### Maximum atomic spin moment and density of states near the Fermi level for a set of crystals of space group I4/mmm

This table holds calculated maximum atomic spin moment and density of states near the Fermi level for 8 crystals of space group I4/mmm. The method is PBEsol+SOC, the program VASP 6.6.1. Before these calculations, all structures had been relaxed with r2SCAN. Unlike the other columns, the mean atomic mass comes from the formula alone.

| crystal | max. spin moment of an atom (μB) | mean atomic mass (u) | DOS within 0.2 eV of the Fermi level (states/eV per atom) |
|---|---|---|---|
| Ti3Cu4 | 0.3 | 56.8 | 0.518 |
| Ca2VO4 | 0.7 | 27.9 | 0.301 |
| Ti3Co4 | 1.4 | 54.2 | 1.244 |
| FeCo4Ni4 | 2.6 | 58.5 | 1.043 |
| MnCo5Ni2 | 2.9 | 58.4 | 1.198 |
| MnCo5Pt2 | 3.1 | 92.5 | 1.239 |
| Fe2NiPt5 | 3.1 | 143.2 | 1.056 |
| MnCo5Pd2 | 3.3 | 70.3 | 1.065 |

The mean atomic mass mostly rises with the maximum atomic spin moment: a larger maximum atomic spin moment tends to mean a higher mean atomic mass. MnCo5Pd2 and Fe2NiPt5 run against this: MnCo5Pd2 has the larger maximum atomic spin moment (3.3 μB against 3.1 μB), yet its mean atomic mass is lower (70.3 u against 143.2 u). For the 3 crystals that contain manganese, the mean maximum atomic spin moment is 3.1 μB. For the rest it is 1.6 μB. The series MnCo5Ni2 2.9 μB, MnCo5Pd2 3.3 μB, MnCo5Pt2 3.1 μB replaces one element by the next in its group, yet the maximum atomic spin moment follows no single direction.